### Computed shear modulus, lattice parameter a and elastic constant C44 of crystals of space group P-4m2 that contain tellurium

For 8 crystals of space group P-4m2 that contain tellurium, the shear modulus, lattice parameter a and elastic constant C44 given below were calculated with Stillinger-Weber using LAMMPS.

| crystal | shear modulus (GPa) | a (Å) | C44 (GPa) |
|---|---|---|---|
| Hg2TeS | 16.5 | 4.32 | 22.24 |
| Hg4TeSeS2 | 18.2 | 4.26 | 23.80 |
| ZnCd2HgTe4 | 18.3 | 4.50 | 20.60 |
| Hg4TeS3 | 19.2 | 4.21 | 25.05 |
| Cd4Te3Se | 22.0 | 4.50 | 25.79 |
| Zn6Te5Se | 22.9 | 4.25 | 26.71 |
| Cd2TeS | 26.4 | 4.32 | 32.55 |
| Zn2TeS | 33.9 | 4.08 | 37.83 |

Among these crystals, ZnCd2HgTe4 has the lowest elastic constant C44, 20.60 GPa, while that of Zn2TeS is highest, 37.83 GPa. Comparing any two crystals, the one with the higher shear modulus usually has the higher elastic constant C44 too. For ZnCd2HgTe4 and Hg2TeS, the shear modulus is 18.3 GPa and 16.5 GPa, and the elastic constant C44 is 20.60 GPa and 22.24 GPa. Here the crystal with the higher shear modulus has the lower elastic constant C44, against the tendency.